## Surface energy and mean nearest-neighbour distance of films with (001) faces that contain platinum

Here are 13 films with (001) faces that contain platinum together with their surface energy and mean nearest-neighbour distance. These values are calculated, not measured: the method is SevenNet-l3i5, and the program is SevenNet.

| crystal | crystal structure | film | surface energy (J/m²) | mean nearest-neighbour distance (Å) |
|---|---|---|---|---|
| Pt(001) | fcc | 9.9 Å | 1.56 | 2.7931 |
| Pt2Mo(001) | Immm | 12.5 Å | 2.04 | 2.7351 |
| PtW(001) | Pmma | 15.0 Å | 1.49 | 2.7300 |
| Pd3Pt2(001) | Immm | 13.9 Å | 1.28 | 2.7273 |
| PdPtTe4(001) | P2_1/c | 13.3 Å | 0.14 | 2.7254 |
| NbPt8(001) | I4/mmm | 5.9 Å | 1.73 | 2.7151 |
| PtSb2(001) | Pa-3 | 6.5 Å | 0.57 | 2.6666 |
| CoPt(001) | P2/m | 12.9 Å | 1.95 | 2.5646 |
| Cu4Pt(001) | Immm | 19.5 Å | 1.83 | 2.5459 |
| PtGe(001) | Pnma | 6.2 Å | 0.80 | 2.5300 |
| PtGe2(001) | Pnnm | 11.7 Å | 0.87 | 2.4885 |
| PtSi(001) | Pnma | 5.9 Å | 1.25 | 2.4574 |
| Fe2CoPt(001) | Cmcm | 6.1 Å | 2.18 | 2.3882 |

Comparing surface energy with mean nearest-neighbour distance, we find no clear relation between the two in this table. Of all the crystals listed, Pt(001) has the largest mean nearest-neighbour distance, 2.7931 Å, while Fe2CoPt(001) has the smallest, 2.3882 Å.